Listed here are 20 crystals that contain aluminium with their formation energies. These are calculated values, obtained with MACE-MPA-0+D3(BJ) in MACE, not measurements. The mean atomic mass is given from the formula of each crystal. No calculation of the structure enters it.

| crystal | structure | mean atomic mass (u) | formation energy (eV/atom) |
|---|---|---|---|
| MgAl2O4 | spinel | 20.3 | -3.2149 |
| ScAlMgO4 | R3m | 22.9 | -3.0178 |
| ScAl2InO6 | R3 | 31.0 | -2.9766 |
| SrAl2SnO6 | I-42m | 35.6 | -2.6698 |
| MgAl2Ga2CdO8 | Imm2 | 32.7 | -2.5000 |
| AlHO2 | Pmmn | 15.0 | -2.4772 |
| Al2HgSiO6 | P-3m1 | 37.9 | -2.1757 |
| ScAlN2 | P4/mmm | 25.0 | -1.5797 |
| ZnAl2GeN4 | Pm | 31.0 | -0.8975 |
| AlGa2InS6 | Cm | 47.4 | -0.8310 |
| ScAlIn2N4 | P-42m | 44.7 | -0.7914 |
| Al3Ga2InAs2P4 | P1 | 50.7 | -0.4097 |
| Al6GaInAs8 | P1 | 59.1 | -0.3724 |
| Al6SbAs5 | P3m1 | 54.9 | -0.3527 |
| AlGa4As5 | I-4m2 | 68.0 | -0.3417 |
| Al3GaIn4As2P6 | Pm | 59.1 | -0.3036 |
| AlGa2SbAs2 | Imm2 | 73.0 | -0.2413 |
| AlGa2In3As3P3 | P31m | 69.0 | -0.2373 |
| Al2GaIn5Sb2P6 | Pm | 70.4 | -0.1773 |
| AlGa3In2Sb6 | Cm | 99.7 | -0.0868 |

Of the crystals listed, AlGa3In2Sb6 has the highest formation energy, at -0.0868 eV/atom, and MgAl2O4 has the lowest formation energy, at -3.2149 eV/atom. Broadly, the formation energy follows the mean atomic mass: a higher mean atomic mass mostly goes with a higher formation energy. Compare SrAl2SnO6 with ScAlN2: the mean atomic mass of SrAl2SnO6 is higher (35.6 u against 25.0 u), while its formation energy is lower (-2.6698 eV/atom against -1.5797 eV/atom). This runs against the tendency.